Calculated band gaps for crystals of four elements

The table lists the band gaps of 6 crystals of four elements, calculated with G0W0@HSE06 in VASP. Before these calculations, HSE06+D3 relaxes the crystal structures. The mean atomic mass is not a result of the calculations but follows from the formula.

\begin{tabular}{lrr}
\hline
crystal & band gap (eV) & mean atomic mass (u) \\
\hline
TeH4CN2 (Pnma) & 5.011 & 21.46 \\
RuC3Br2O3 (C2/m) & 5.227 & 38.32 \\
H4SeCN2 (Pmc2\_1) & 5.695 & 15.38 \\
H4CSN2 (Pmc2\_1) & 6.331 & 9.51 \\
H4CN2O (Pnma) & 8.371 & 7.51 \\
H4CN2O (P-42\_1m) & 8.406 & 7.51 \\
\hline
\end{tabular}

H4CN2O (P-42_1m) has the largest band gap in the table, 8.406 eV, and TeH4CN2 the smallest, 5.011 eV. Crystals with a larger band gap mostly have a lower mean atomic mass. RuC3Br2O3 breaks the pattern relative to TeH4CN2. Its band gap is larger (5.227 eV against 5.011 eV), and still its mean atomic mass is higher (38.32 u against 21.46 u). The 3 crystals that contain oxygen have a mean band gap of 7.335 eV, the others one of 5.679 eV.